**Density, formation energy and mean nearest-neighbour distance across crystals that contain iridium**

The table lists density, formation energy and mean nearest-neighbour distance for 14 crystals that contain iridium, calculated at the PBEsol level with the unnamed plane-wave code. The mean atomic mass is not a calculated result but follows from the formula.

| crystal | density (g/cm³) | mean atomic mass (u) | formation energy (eV/atom) | mean nearest-neighbour distance (Å) |
|---|---|---|---|---|
| Ir3W (P6_3/mmc) | 22.1 | 190.12 | -0.364 | 2.703 |
| NiPt2Ir2 (C2/m) | 20.0 | 166.66 | 0.073 | 2.610 |
| IrRu (R-3m) | 17.8 | 146.64 | -0.009 | 2.685 |
| IrRu3 (Cu3Au type) | 15.2 | 123.86 | 0.023 | 2.674 |
| Ir2SiGe (Heusler) | 14.6 | 121.29 | -0.129 | 2.616 |
| Mn2PdIr (C2/m) | 12.6 | 102.13 | -0.020 | 2.603 |
| Nb6AlIr (Pm-3) | 9.6 | 97.08 | -0.336 | 2.608 |
| Ni3PdIr4Si5Ge3 (Pm) | 10.5 | 88.11 | -0.559 | 2.373 |
| CoIrSiGe (P2_1) | 11.5 | 87.97 | -0.415 | 2.354 |
| Al3CoPtIr (P4mm) | 11.2 | 87.86 | -0.816 | 2.539 |
| Mn3Co2IrGe6 (Cmmm) | 8.7 | 75.89 | -0.193 | 2.449 |
| V5Ir (Cmmm) | 9.5 | 74.49 | -0.315 | 2.527 |
| Al3NiIrRu (P3m1) | 9.4 | 72.15 | -0.769 | 2.521 |
| Ca2Ir3O8 (R-3m) | 7.8 | 60.37 | -1.527 | 2.047 |

Crystals with a larger mean nearest-neighbour distance mostly have a higher mean atomic mass as well. An exception is V5Ir: its mean nearest-neighbour distance is larger than that of Ni3PdIr4Si5Ge3 (2.527 Å against 2.373 Å), yet its mean atomic mass is lower (74.49 u against 88.11 u). Likewise, the larger mean nearest-neighbour distance of Al3NiIrRu relative to CoIrSiGe (2.521 Å vs. 2.354 Å) coincides with a lower mean atomic mass (72.15 u vs. 87.97 u). Extremes of mean nearest-neighbour distance: Ir3W at 2.703 Å and Ca2Ir3O8 at 2.047 Å.